### Calculated formation energy, volume per atom and density of crystals that contain cadmium

This table contains calculated formation energy, volume per atom and density for 14 crystals that contain cadmium. Method: PET-OMat-S. Code: UPET. Mean atomic mass: computed from the formula, independent of the calculations.

```
crystal,formation energy (eV/atom),volume per atom (Å³),mean atomic mass (u),density (g/cm³)
CdSb (zinc blende),0.170,35.1,117.1,5.5
Cd2Co3Ni3N2 (Pmmm),-0.037,11.5,60.6,8.8
Cd4CBr4 (I4/mmm),-0.156,22.5,86.8,6.4
Cd2AsBr (P-6m2),-0.270,26.3,94.9,6.0
CdHgS2 (Cm),-0.384,26.6,94.3,5.9
Cd2HgTeSeS (C2),-0.426,30.9,110.7,6.0
CaCd2Sb2 (P-3m1),-0.453,29.5,101.7,5.7
ErYGaCd (F-43m),-0.458,24.2,109.6,7.5
Zn3CdTe4 (Cm),-0.459,31.1,102.4,5.5
Ti3CdC (Pm-3m),-0.480,15.3,53.6,5.8
BaCaCd4Sb4 (P2/m),-0.485,31.7,111.4,5.8
Mg2Cd2HgTe5 (P3m1),-0.566,35.7,111.2,5.2
NbAlCd2S6 (R3),-0.718,21.9,53.7,4.1
Mg2Cd6Se5S3 (Cm),-0.795,27.7,75.9,4.5
```

The volume per atom is largest for Mg2Cd2HgTe5 and smallest for Cd2Co3Ni3N2, at 35.7 Å³ and 11.5 Å³ respectively. Crystals with a higher mean atomic mass tend to have a larger volume per atom.

An exception is ErYGaCd: its mean atomic mass is higher than that of Mg2Cd6Se5S3 (109.6 u against 75.9 u), yet its volume per atom is smaller (24.2 Å³ against 27.7 Å³). The 3 crystals that contain tellurium have a mean volume per atom of 32.6 Å³, the remaining ones 24.8 Å³.